### Computed substitution energy and distance to the site's neighbours of point defects in crystals that contain indium

This table covers 10 point defects in crystals that contain indium. The columns give substitution energy and distance to the site's neighbours, calculated with SevenNet-0 using SevenNet.

| crystal | crystal structure | defect | substitution energy (eV) | mean distance to neighbours (Å) |
|---|---|---|---|---|
| InF3 | R-3c | Cd-doped, cell of 32 atoms | 3.5 | 2.2304 |
| In2O3 | R-3c | As-doped, cell of 30 atoms | 2.2 | 2.1700 |
| InCuSe2 | I-42d | W-doped, cell of 40 atoms | 1.9 | 2.4263 |
| In3Pd2 | P-3m1 | Co-doped, cell of 30 atoms | 1.4 | 2.8758 |
| ScGa2InO6 | P-3m1 | Ge-doped, cell of 30 atoms | 1.3 | 1.8839 |
| In2AsP | P-4m2 | Si-doped, cell of 32 atoms | 1.0 | 2.5879 |
| AlGa2In2P5 | R3m | Mg-doped, cell of 30 atoms | -0.4 | 2.4919 |
| InAlSb2 | I-42d | Te-doped, cell of 32 atoms | -0.4 | 2.8818 |
| GaIn5N6 | Pmm2 | S-doped, cell of 24 atoms | -0.4 | 2.5206 |
| InCuO2 | R-3m | Al-doped, cell of 28 atoms | -3.3 | 1.9640 |

The distance to the site's neighbours ranges from 1.8839 Å for Ge-doped ScGa2InO6 to 2.8818 Å for Te-doped InAlSb2. Knowing the distance to the site's neighbours of a crystal here says little about its substitution energy. The 3 crystals that contain oxygen have a mean distance to the site's neighbours of 2.0060 Å. The others average 2.5735 Å. The defect energies refer to the pure elements as the source and sink of atoms. The defects carry no charge.